For 10 crystals of four elements, the band gaps were calculated with PBEsol using FLEUR, and the results are collected in the table below. Note on method: the structures were relaxed with PBE ahead of, and independently of, the calculations reported here. Mean atomic masses are included for reference. They are fixed by the composition and do not come from the calculations.

```
crystal,band gap (eV),mean atomic mass (u)
Li2BiSbS4 (Pmma),0.000,59.11
Mn9AgIr2N3 (P-3m1),0.000,68.58
In2NiCuAg4 (Pmm2),0.000,97.92
Ca2ZnCdSe4 (P4/mmm),0.000,71.73
HfV2CN2 (P3m1),0.000,53.40
AlInSbP (Cm),0.362,73.63
Li2NbCo3O8 (R-3m),0.722,29.40
Na2LiRh3O6 (C2/m),1.139,38.14
BaCaZr2O6 (P4/mmm),3.155,45.59
MgZnAl4O8 (F-43m),4.218,23.26
```

There is a general tendency for the mean atomic mass to be lower where the band gap is larger, although the pattern is not strict. One departure from the trend involves AlInSbP and Li2BiSbS4. The band gap is 0.362 eV for AlInSbP and 0.000 eV for Li2BiSbS4, whereas the mean atomic mass is 73.63 u and 59.11 u respectively, so the mean atomic mass of AlInSbP is higher despite its larger band gap. In the same way, although the band gap of BaCaZr2O6 (3.155 eV) is larger than that of Li2NbCo3O8 (0.722 eV), the mean atomic mass of BaCaZr2O6 (45.59 u) is higher than that of Li2NbCo3O8 (29.40 u). Averaged over the 4 crystals that contain oxygen, the band gap is 2.308 eV. For the remaining crystals the average is 0.060 eV. Band gaps calculated with PBEsol are usually smaller than measured ones.